Minimum direct gap and effective electron mass for crystals that contain tin

This table holds calculated minimum direct gap and effective electron mass of 11 crystals that contain tin. Method: PBEsol, program: Quantum ESPRESSO.

```
crystal             minimum direct gap (eV)  electron mass (mₑ)
GeSn3O8 (Immm)                        0.939               0.185
HfTiSnPbO6 (F-43m)                    2.032               0.252
Ge2SnO6 (C2)                          2.708               0.386
BaSnO2 (P2_1/c)                       1.457               0.644
Ge5SnN8 (Pm)                          1.583               0.221
MgSn4O5 (P6_3mc)                      0.788               0.624
Si3Sn3N8 (R3)                         1.488               0.230
ZnGeSn2O6 (R3)                        2.214               1.216
TiSnPb2O6 (I4mm)                      2.629               0.319
HfSn3O8 (C222)                        2.491               0.318
SrCaSn2O6 (I-42m)                     2.054               0.297
```

In this table the effective electron mass and the minimum direct gap show no clear relation. Of all crystals here, Ge2SnO6 has the largest minimum direct gap and MgSn4O5 the smallest.